This brief covers 9 films that contain cobalt. Their work function, surface energy and net spin moment per atom were calculated with PBEsol, run in VASP 6.6.1.

| crystal | crystal structure | film | work function (eV) | surface energy (J/m²) | net moment per atom (μB) |
|---|---|---|---|---|---|
| FeCo(11-20) | R-3m | 7.4 Å | 4.213 | 2.7 | 2.107 |
| FeCo2(001) | Cmcm | 4.1 Å | 5.056 | 2.4 | 1.999 |
| FeCo3(001) | C2/c | 6.1 Å | 5.163 | 2.5 | 1.887 |
| MnCoNi2(110) | F-43m | 7.9 Å | 4.713 | 2.2 | 1.602 |
| Co3Ni(110) | P4/mmm | 5.2 Å | 4.870 | 2.9 | 1.473 |
| CoNi3(0001) | P6_3/mmc | 8.0 Å | 5.203 | 2.3 | 0.941 |
| CoCu2(111) | fluorite | 15.6 Å | 4.924 | 1.2 | 0.546 |
| Sr2CoCu2S2O2(100) | I4/mmm | 7.6 Å | 3.904 | 0.9 | 0.257 |
| Ba2CoAg2Se2O2(100) | I4/mmm | 8.1 Å | 3.755 | 0.7 | 0.250 |

Co3Ni(110) has the highest surface energy (2.9 J/m²), while Ba2CoAg2Se2O2(100) has the lowest surface energy (0.7 J/m²). The surface energy and the net spin moment per atom broadly move together: crystals with a higher surface energy generally have a larger net spin moment per atom. For Co3Ni(110) and FeCo2(001) the order is different: Co3Ni(110) has the higher surface energy (2.9 J/m² versus 2.4 J/m²), while its net spin moment per atom (1.473 μB) is smaller than that of FeCo2(001) (1.999 μB). Of the entries, 3 contain iron. Their mean surface energy is 2.5 J/m², compared with 1.7 J/m² for the others.